# Computed defect formation energy and maximum gap near the Fermi level of point defects in crystals that contain phosphorus

The calculations covered 13 point defects in crystals that contain phosphorus. They were done in Quantum ESPRESSO with PBE. The table records the defect formation energy and maximum gap near the Fermi level for each.

```json
[
  {"crystal": "Li5PCl2", "crystal structure": "P2/m", "defect": "Li vacancy (site 3 of 5), cell of 31 atoms", "defect formation energy (eV)": 1.71, "max. gap near the Fermi level (eV)": 1.853},
  {"crystal": "AlP", "crystal structure": "Imm2", "defect": "Cu interstitial, +0.8% biaxial strain in the (110) plane, cell of 33 atoms", "defect formation energy (eV)": 1.88, "max. gap near the Fermi level (eV)": 1.472},
  {"crystal": "AlGaInP3", "crystal structure": "Imm2", "defect": "In-on-Ga antisite, cell of 30 atoms", "defect formation energy (eV)": 0.40, "max. gap near the Fermi level (eV)": 1.443},
  {"crystal": "GaInP2", "crystal structure": "P-4m2", "defect": "Ga vacancy, cell of 31 atoms", "defect formation energy (eV)": 4.32, "max. gap near the Fermi level (eV)": 0.840},
  {"crystal": "AlInP2", "crystal structure": "R3m", "defect": "P-on-Al antisite, cell of 28 atoms", "defect formation energy (eV)": 2.77, "max. gap near the Fermi level (eV)": 0.767},
  {"crystal": "AlGa2As2P", "crystal structure": "I-4m2", "defect": "Ga vacancy, +2% biaxial strain in the (001) plane, cell of 29 atoms", "defect formation energy (eV)": 3.91, "max. gap near the Fermi level (eV)": 0.730},
  {"crystal": "AlGa3P4", "crystal structure": "Pmm2", "defect": "P-on-Ga antisite (site 2 of 2), cell of 32 atoms", "defect formation energy (eV)": 2.73, "max. gap near the Fermi level (eV)": 0.689},
  {"crystal": "InP", "crystal structure": "zinc blende", "defect": "H interstitial, cell of 33 atoms", "defect formation energy (eV)": 1.68, "max. gap near the Fermi level (eV)": 0.483},
  {"crystal": "Al2AsP", "crystal structure": "P3m1", "defect": "As-on-Al antisite (next to 1 As and 3 P), cell of 32 atoms", "defect formation energy (eV)": 2.32, "max. gap near the Fermi level (eV)": 0.444},
  {"crystal": "GaP", "crystal structure": "R-3m", "defect": "Ga vacancy, cell of 27 atoms", "defect formation energy (eV)": 2.79, "max. gap near the Fermi level (eV)": 0.357},
  {"crystal": "B2PN", "crystal structure": "R3m", "defect": "B vacancy (next to 3 N and 1 P), cell of 27 atoms", "defect formation energy (eV)": 0.67, "max. gap near the Fermi level (eV)": 0.349},
  {"crystal": "LiP5", "crystal structure": "Pna2_1", "defect": "P vacancy (site 5 of 5), cell of 23 atoms", "defect formation energy (eV)": 0.94, "max. gap near the Fermi level (eV)": 0.267},
  {"crystal": "GaInAsP", "crystal structure": "R3m", "defect": "H interstitial, −0.75% biaxial strain in the (0001) plane, cell of 29 atoms", "defect formation energy (eV)": 1.58, "max. gap near the Fermi level (eV)": 0.204}
]
```

The maximum gap near the Fermi level was largest for the Li vacancy in Li5PCl2 (1.853 eV) and smallest for the H interstitial in GaInAsP (0.204 eV). No clear pattern connected defect formation energy with maximum gap near the Fermi level among these crystals. By defect formation energy, the Li vacancy in Li5PCl2 and the H interstitial in InP were almost twins, with 1.71 eV and 1.68 eV. By maximum gap near the Fermi level they were not, with 1.853 eV and 0.483 eV. Neutral defects were used. Each energy counted atoms as exchanged with the pure elements.